## Summary of band gap, electron affinity and ionisation energy across films that contain sulfur

Calculated band gap, electron affinity and ionisation energy for 8 films that contain sulfur are tabulated here. Method: r2SCAN, program: VASP.

```
crystal	crystal structure	film	band gap (eV)	electron affinity (eV)	ionisation energy (eV)
BeS(10-10)	wurtzite	17.7 Å	4.0	2.63	6.628
Hg3TeS2(11-20)	P3m1	4.4 Å	1.5	4.02	5.537
RuS2(001)	Pnnm	19.8 Å	0.3	4.70	4.999
InAgS2(110)	Pna2_1	10.6 Å	1.1	4.89	6.022
Na2S(111)	antifluorite	3.8 Å	2.9	1.26	4.136
TlBS3(010)	P2_1/c	11.8 Å	2.3	2.66	4.920
ZrS2(100)	Pca2_1	6.4 Å	1.5	3.07	4.578
CdS(110)	zinc blende	12.4 Å	1.9	4.34	6.254
```

In most cases a larger electron affinity comes with a smaller band gap. CdS(110) and ZrS2(100) run against this: CdS(110) has the larger electron affinity (4.34 eV against 3.07 eV), yet its band gap is larger, 1.9 eV against 1.5 eV. The band gap is largest for BeS(10-10) and smallest for RuS2(001), at 4.0 eV and 0.3 eV.